## Crystals of space group F-43m that contain selenium: calculated effective electron mass, density, mean nearest-neighbour distance and minimum direct gap

For 7 crystals of space group F-43m that contain selenium I calculated the effective electron mass, density, mean nearest-neighbour distance and minimum direct gap with PBE, running the calculations in VASP. The results are in the table that follows.

| crystal | electron mass (mₑ) | density (g/cm³) | mean nearest-neighbour distance (Å) | minimum direct gap (eV) |
|---|---|---|---|---|
| Al5AgSe8 | 0.09 | 4.6 | 2.5070 | 0.4 |
| BaSeO4 | 0.44 | 4.1 | 1.9257 | 3.3 |
| K2ZrZnSe4 | 0.49 | 2.6 | 2.9758 | 1.3 |
| SrSeO4 | 0.42 | 3.5 | 1.9125 | 2.9 |
| CaSeO4 | 0.42 | 2.9 | 1.9037 | 2.6 |
| MgIn4CdSe8 | 0.05 | 5.3 | 2.6951 | 0.4 |
| Y4MgZnSe8 | 0.22 | 4.6 | 2.6544 | 0.7 |

Of all the crystals here, MgIn4CdSe8 has the highest density (5.3 g/cm³), while K2ZrZnSe4 has the lowest (2.6 g/cm³). A larger effective electron mass usually goes with a lower density here.

Compare BaSeO4 with CaSeO4. Although BaSeO4 has the larger effective electron mass, 0.44 mₑ against 0.42 mₑ, its density of 4.1 g/cm³ is higher than that of CaSeO4, 2.9 g/cm³. The series CaSeO4 2.9 g/cm³, SrSeO4 3.5 g/cm³, BaSeO4 4.1 g/cm³ differs in a single element, taken from successive rows of one group, and the density grows from each member to the next.